# Computed mean nearest-neighbour distance and formation energy of crystals of space group Pm

Listed here are 11 crystals of space group Pm with their mean nearest-neighbour distance and formation energy. These are calculated values, obtained with rev-vdW-DF2 in CP2K 2026.2, not measurements.

```
crystal       mean nearest-neighbour distance (Å)  formation energy (eV/atom)
Sc3GaN4                                     2.077                      -1.598
V2W2SeS7                                    2.387                      -0.980
W3MoTeSe3S4                                 2.479                      -0.720
Hf2Sn2Se3S5                                 2.587                      -0.979
Re4Te5Se3                                   2.636                       0.052
ZrHfPdSi                                    2.646                      -0.709
Zr4Se7S                                     2.673                      -1.435
W4Te5Se3                                    2.692                      -0.136
ZrPtSb2Br2                                  2.703                      -0.624
Sn2Se3S                                     2.710                      -0.320
Cs4Sn4BrCl11                                2.920                      -1.648
```

The formation energy does not follow the mean nearest-neighbour distance in any clear way across the crystals listed. The formation energy ranges from -1.648 eV/atom for Cs4Sn4BrCl11 to 0.052 eV/atom for Re4Te5Se3.

The 3 crystals that contain tellurium have a mean formation energy of -0.268 eV/atom. For the others the mean is -1.037 eV/atom. A similar mean nearest-neighbour distance does not guarantee a similar formation energy. For Zr4Se7S and ZrPtSb2Br2 the mean nearest-neighbour distance is 2.673 Å and 2.703 Å, while the formation energy is -1.435 eV/atom and -0.624 eV/atom. Whether all of these crystals can be prepared is not something these calculations can answer. Some are known only from calculations.